**Sheets that contain sulfur: mean nearest-neighbour distance and effective electron mass**

Here are 9 sheets that contain sulfur, and for each one we've got the mean nearest-neighbour distance and effective electron mass, computed with PBE using VASP.

| crystal | mean nearest-neighbour distance (Å) | electron mass (mₑ) |
|---|---|---|
| Sn3Se4S2 | 2.6620 | 0.3 |
| GePb3TeSe2S | 2.7553 | 0.2 |
| ZrPtSe3S | 2.5335 | 0.6 |
| PbPS3 | 2.2391 | 0.8 |
| Mo2Te2SeS | 2.5477 | 0.7 |
| Bi5SbS9 | 2.7484 | 0.2 |
| Hf2Se3S | 2.6154 | 0.3 |
| In2SeS | 2.6168 | 0.2 |
| PbSnS2 | 2.6395 | 0.2 |

Of all the crystals listed, GePb3TeSe2S comes out with the largest mean nearest-neighbour distance, 2.7553 Å, while PbPS3 has the smallest, 2.2391 Å. Effective electron mass and mean nearest-neighbour distance mostly pull in opposite directions in this table. Sn3Se4S2 and In2SeS don't follow the trend. The effective electron mass of Sn3Se4S2 is 0.3 mₑ, that of In2SeS 0.2 mₑ, yet Sn3Se4S2 has the larger mean nearest-neighbour distance: 2.6620 Å against 2.6168 Å.